Below are 11 point defects in crystals that contain gallium with their outward shift of the neighbours, maximum shift of a host atom and maximum gap near the Fermi level, as calculated using VASP with PBE.

| crystal | crystal structure | defect | mean outward shift of neighbours (Å) | max. shift of a host atom (Å) | max. gap near the Fermi level (eV) |
|---|---|---|---|---|---|
| ScAl2GaO6 | R3 | Sc vacancy, cell of 39 atoms | 0.119 | 0.249 | 3.77 |
| ScAlGa2O6 | R3 | Ga-on-Al antisite, cell of 40 atoms | 0.062 | 0.075 | 3.67 |
| Mg2Al3GaO8 | C2/m | Al vacancy (4-fold site), cell of 27 atoms | 0.191 | 0.264 | 3.01 |
| GaAl3N4 | Pmc2_1 | N vacancy (site 1 of 4), cell of 31 atoms | -0.038 | 0.130 | 2.23 |
| Ga3AlN4 | P3m1 | N vacancy (site 3 of 4), cell of 31 atoms | -0.021 | 0.162 | 2.10 |
| Al2GaInN4 | I-4 | Ga-on-In antisite, cell of 32 atoms | -0.137 | 0.139 | 1.98 |
| GaAlN2 | P3m1 | N vacancy (next to 4 Ga), cell of 31 atoms | -0.065 | 0.081 | 1.79 |
| AlGa3P4 | P3m1 | Ga-on-Al antisite, cell of 32 atoms | 0.005 | 0.009 | 1.37 |
| Ga2AsP | P3m1 | Ga vacancy (next to 1 As and 3 P), cell of 35 atoms | -0.111 | 0.353 | 0.77 |
| GaIn2N3 | P3m1 | N vacancy (site 1 of 6), cell of 35 atoms | -0.071 | 0.126 | 0.34 |
| GaIn3As3P | Amm2 | As vacancy (next to 2 Ga and 2 In), cell of 31 atoms | -0.040 | 0.530 | 0.33 |

Crystals with a larger outward shift of the neighbours mostly have a larger maximum gap near the Fermi level as well, though not in every case. One exception: the As vacancy in GaIn3As3P has the larger outward shift of the neighbours (-0.040 Å against -0.137 Å for the Ga-on-In antisite in Al2GaInN4), yet its maximum gap near the Fermi level (0.33 eV) is smaller than that of the Ga-on-In antisite in Al2GaInN4 (1.98 eV). Mean maximum gap near the Fermi level: 3.48 eV for the 3 crystals that contain oxygen, 1.36 eV for all others.